## Table of maximum shift of a host atom, maximum gap near the Fermi level and defect formation energy for point defects in crystals that contain yttrium

Below, 11 point defects in crystals that contain yttrium are listed together with their maximum shift of a host atom, maximum gap near the Fermi level and defect formation energy. All values were obtained from calculations with r2SCAN in VASP 6.6.1.

\begin{tabular}{lrrrrr}
\hline
crystal & crystal structure & defect & max. shift of a host atom (Å) & max. gap near the Fermi level (eV) & defect formation energy (eV) \\
\hline
Y3Sc2AlN6 & P3m1 & Sc-on-Y antisite (site 2 of 3), cell of 36 atoms & 0.1 & 0.6 & -0.4 \\
Na3CaYSe4 & P-43m & Ca-on-Na antisite, cell of 36 atoms & 0.2 & 3.1 & 0.3 \\
LaYH6O6 & P-6 & O interstitial, cell of 29 atoms & 1.0 & 4.7 & 0.6 \\
YScAlInN4 & P2/m & Y-on-Sc antisite, cell of 32 atoms & 0.1 & 1.9 & 0.9 \\
NaYS2 & R-3m & Cu interstitial, cell of 29 atoms & 0.3 & 2.2 & 2.3 \\
YSc3In2N6 & Amm2 & N vacancy (next to 1 In and 5 Sc), cell of 23 atoms & 0.4 & 1.0 & 3.8 \\
YSc5N6 & C2/m & N vacancy (next to 5 Sc and 1 Y), cell of 35 atoms & 0.1 & 0.3 & 3.9 \\
YScN2 & Pmmn & N vacancy (next to 4 Sc and 2 Y), cell of 31 atoms & 0.1 & 0.5 & 4.0 \\
YAlO3 & Imma & Li interstitial, cell of 41 atoms & 0.4 & 4.5 & 4.1 \\
YTaO4 & P2/c & Y-on-Ta antisite, cell of 24 atoms & 0.4 & 3.6 & 4.2 \\
LaYO3 & P3m1 & Y vacancy, cell of 29 atoms & 0.5 & 3.9 & 13.9 \\
\hline
\end{tabular}

The maximum gap near the Fermi level ranges from 0.3 eV for the N vacancy in YSc5N6 to 4.7 eV for the O interstitial in LaYH6O6. As a rule, crystals whose maximum shift of a host atom is larger also have a larger maximum gap near the Fermi level.

The tendency is not followed by the N vacancy in YSc3In2N6 and the Ca-on-Na antisite in Na3CaYSe4. Although the maximum shift of a host atom of the N vacancy in YSc3In2N6 is larger (0.4 Å against 0.2 Å), its maximum gap near the Fermi level is smaller than that of the Ca-on-Na antisite in Na3CaYSe4 (1.0 eV against 3.1 eV). A mean maximum gap near the Fermi level of 0.9 eV is found for the 5 crystals that contain scandium. The others average 3.7 eV. All defects are taken as neutral. Their energies are given for atoms exchanged with the pure elements.